This table holds calculated values of band gap, density and lattice parameter a for 6 crystals of space group P-6m2 that contain fluorine. The calculations used PBE and were run in GPAW 26.7.0. The mean atomic mass column is computed from the chemical formula alone.

\begin{tabular}{lrrrr}
\hline
crystal & band gap (eV) & density (g/cm³) & a (Å) & mean atomic mass (u) \\
\hline
Mg2MoAs2F & 0.0 & 4.564 & 3.5387 & 52.2 \\
Mg2ScSe3F & 1.5 & 4.426 & 3.8317 & 49.9 \\
ScZn2Se3F & 0.9 & 5.714 & 3.7874 & 61.7 \\
Cs3Br2F & 4.2 & 3.760 & 4.7277 & 96.3 \\
Hg2AsF & 0.0 & 8.347 & 4.5901 & 123.8 \\
Mg2MoN2F & 0.0 & 4.562 & 3.0234 & 31.9 \\
\hline
\end{tabular}

The table shows a tendency for the mean atomic mass to rise along with the lattice parameter a. Mg2ScSe3F and Mg2MoAs2F go against this tendency. Mg2ScSe3F has the larger lattice parameter a (3.8317 Å against 3.5387 Å), yet its mean atomic mass, 49.9 u, is lower than that of Mg2MoAs2F, 52.2 u. Among the 3 crystals that contain magnesium, the lattice parameter a averages 3.4646 Å. Outside this group the average is 4.3684 Å.